The table below lists the maximum shift of a host atom and gap between filled and empty levels of 15 oxygen interstitials. I calculated all values with GFN1-xTB in tblite.

```
crystal	crystal structure	defect	max. shift of a host atom (Å)	gap between filled and empty levels (eV)
WSe2	P6_3/mmc	O interstitial, cell of 25 atoms	0.11	0.862
SiGe2	Pm	O interstitial, cell of 25 atoms	0.45	0.335
BP	P-6m2	O interstitial, cell of 37 atoms	0.67	0.080
C	Fmmm	O interstitial, cell of 49 atoms	0.17	0.061
WMoSe4	P-6m2	O interstitial, cell of 25 atoms	0.46	0.717
W2SeS3	P3m1	O interstitial, cell of 25 atoms	1.28	0.883
Si5SnN8	R-3m	O interstitial, cell of 29 atoms	0.51	1.626
BN	P-6m2	O interstitial, cell of 37 atoms	0.22	3.739
W3MoSe8	Pmm2	O interstitial, cell of 25 atoms	0.65	0.347
W2Se3S	P3m1	O interstitial, cell of 25 atoms	0.12	0.955
AgCl	rock salt	O interstitial, cell of 33 atoms	1.01	1.806
Si5GeN8	Pm	O interstitial, cell of 29 atoms	0.16	3.952
AlB5N6	Cm	O interstitial, cell of 37 atoms	0.88	1.624
Ge	P6_3/mmc	O interstitial, +1.5% biaxial strain in the (0001) plane, cell of 37 atoms	0.53	0.040
W2MoS6	Cm	O interstitial, cell of 28 atoms	0.82	1.151
```

The gap between filled and empty levels and maximum shift of a host atom columns show no clear relation to each other. Among the 4 crystals that contain nitrogen, the gap between filled and empty levels averages 2.735 eV. The remaining crystals average 0.658 eV. The gap between filled and empty levels ranges from 0.040 eV for the O interstitial in Ge up to 3.952 eV for the O interstitial in Si5GeN8.